The table lists density of states near the Fermi level and work function for 9 films that contain vanadium. All values were calculated at the r2SCAN level with VASP. All structures had been relaxed beforehand using PBEsol.

| crystal | crystal structure | film | DOS within 0.2 eV of the Fermi level (states/eV per atom) | work function (eV) |
|---|---|---|---|---|
| VIr(110) | – | 8 Å, Ir at the surface | 1.2 | 4.871 |
| V3PtRu2(110) | – | 13 Å, Pt at the surface | 1.0 | 4.979 |
| VNi3(100) | I4/mmm | 5.2 Å | 1.4 | 4.684 |
| VP(10-10) | NiAs type | 5.3 Å | 0.9 | 4.956 |
| TaVC(11-20) | P3m1 | 7.5 Å | 0.7 | 3.513 |
| TaVN(100) | P4/nmm | 4.6 Å | 0.8 | 3.914 |
| NbVSi4(0001) | – | 9 Å, V at the surface | 0.6 | 4.127 |
| Ti5VC6(010) | C2/m | 9.0 Å | 0.4 | 3.669 |
| Hf2VRh(110) | P4/mmm | 9.1 Å | 0.9 | 4.140 |

- Density of states near the Fermi level and work function tend to rise together across the table.
- VNi3(100) and V3PtRu2(110) do not follow this tendency. The density of states near the Fermi level of VNi3(100) is higher (1.4 states/eV per atom vs. 1.0 states/eV per atom), yet its work function is smaller than that of V3PtRu2(110) (4.684 eV vs. 4.979 eV).
- The largest value of work function belongs to V3PtRu2(110) (4.979 eV), the smallest to TaVC(11-20) (3.513 eV).